Below are calculated values of defect formation energy and maximum gap near the Fermi level for 8 oxygen vacancies in crystals that contain oxygen. The calculations used PBE in CP2K.

```
crystal    crystal structure                                               defect  defect formation energy (eV)  max. gap near the Fermi level (eV)
Zr2SiGeO8              P-4m2  O vacancy (next to 1 Ge and 1 Zr), cell of 23 atoms                         3.856                                3.75
SiGeO4                  Cmmm  O vacancy (next to 2 Ge and 1 Si), cell of 47 atoms                         3.979                                2.73
SiGe2SnO8               Pmmm           O vacancy (next to 1 Si), cell of 35 atoms                         2.921                                1.52
CsAgO                 I4/mmm                          O vacancy, cell of 35 atoms                         2.544                                1.32
Rb2SnO2           P2_12_12_1            O vacancy (4-fold site), cell of 39 atoms                         3.501                                1.15
TaNbV2O10                 Pm            O vacancy (site 8 of 8), cell of 27 atoms                         2.296                                1.11
SiGeSn2O8               Immm  O vacancy (next to 1 Si and 2 Sn), cell of 23 atoms                         3.325                                0.94
Cu2O                   Pn-3m                          O vacancy, cell of 23 atoms                         1.839                                0.91
```

The largest maximum gap near the Fermi level here is 3.75 eV, for the O vacancy in Zr2SiGeO8. The smallest is 0.91 eV, for the O vacancy in Cu2O. Crystals with a larger maximum gap near the Fermi level mostly have a higher defect formation energy as well. The tendency has exceptions.

The O vacancy in SiGe2SnO8 and the O vacancy in Rb2SnO2 do not fit the tendency. The maximum gap near the Fermi level is 1.52 eV for the O vacancy in SiGe2SnO8 and 1.15 eV for the O vacancy in Rb2SnO2. The defect formation energy is 2.921 eV for the O vacancy in SiGe2SnO8 and 3.501 eV for the O vacancy in Rb2SnO2, so the defect formation energy of the O vacancy in SiGe2SnO8 is lower. The mean maximum gap near the Fermi level is 2.23 eV for the 4 crystals that contain germanium. It is 1.12 eV for the remaining ones. All defects here carry no charge. Atoms are exchanged with the pure elements in computing their energies.